# Calculated Fermi velocity and density of states near the Fermi level of crystals that contain nickel

We calculate the Fermi velocity and density of states near the Fermi level of 7 crystals that contain nickel with PBEsol, using PySCF 2.15.1, and collect the results in the table below. We first relax all structures with PBE and then run the calculations on them. Unlike the other columns, the mean atomic mass results from the formula alone.

```
crystal  structure  mean atomic mass (u)  mean Fermi velocity (×10⁵ m/s)  DOS within 0.2 eV of the Fermi level (states/eV per atom)
NiPtRu2      P-6m2                113.98                             3.0                                                      1.340
TiNi     CsCl type                 53.28                             3.4                                                      1.366
Ni3Sn        Fm-3m                 73.70                             4.4                                                      0.748
Ni3Ag        Fm-3m                 70.99                             1.8                                                      1.589
Al2CoNi    Heusler                 42.90                             4.2                                                      0.559
TiNi        P4/mmm                 53.28                             3.2                                                      1.385
NiRu2Mo      P-6m2                 89.20                             2.8                                                      1.414
```

Among the crystals, Ni3Sn reaches the highest Fermi velocity with 4.4 ×10⁵ m/s, while Ni3Ag shows the lowest Fermi velocity with 1.8 ×10⁵ m/s. The table shows a tendency for the Fermi velocity to decrease as the density of states near the Fermi level increases. A comparison of TiNi (CsCl type) and NiPtRu2 runs against this tendency. TiNi (CsCl type) has the higher density of states near the Fermi level of the two (1.366 states/eV per atom against 1.340 states/eV per atom), while its Fermi velocity (3.4 ×10⁵ m/s) is higher than that of NiPtRu2 (3.0 ×10⁵ m/s).